Crystals of two elements: density of states near the Fermi level and Fermi velocity

The table lists the density of states near the Fermi level and Fermi velocity of 7 crystals of two elements, calculated with PBEsol+SOC in FLEUR MaX-R8.1. All structures were relaxed with PBEsol before these calculations. We obtain the mean atomic mass from the formula, not from the calculations.

| crystal | DOS within 0.2 eV of the Fermi level (states/eV per atom) | mean Fermi velocity (×10⁵ m/s) | mean atomic mass (u) |
|---|---|---|---|
| CuSn (NiAs type) | 0.31 | 11.101 | 91.1 |
| ZrRu (CsCl type) | 0.31 | 6.947 | 96.1 |
| LiAl (Fd-3m) | 0.18 | 5.386 | 17.0 |
| LaHg2 (P6/mmm) | 0.69 | 5.347 | 180.0 |
| LaH2 (fluorite) | 0.32 | 5.067 | 47.0 |
| GaRu (CsCl type) | 0.88 | 4.766 | 85.4 |
| LaGa2 (P6/mmm) | 0.56 | 4.488 | 92.8 |

In most pairs of crystals, the one with the higher Fermi velocity has the lower density of states near the Fermi level. CuSn breaks the pattern relative to LiAl. Its Fermi velocity is higher (11.101 ×10⁵ m/s against 5.386 ×10⁵ m/s), and still its density of states near the Fermi level is higher (0.31 states/eV per atom against 0.18 states/eV per atom). The Fermi velocity peaks at 11.101 ×10⁵ m/s for CuSn and bottoms out at 4.488 ×10⁵ m/s for LaGa2. We split the table: the 3 crystals that contain lanthanum average 4.967 ×10⁵ m/s in Fermi velocity, the others 7.050 ×10⁵ m/s.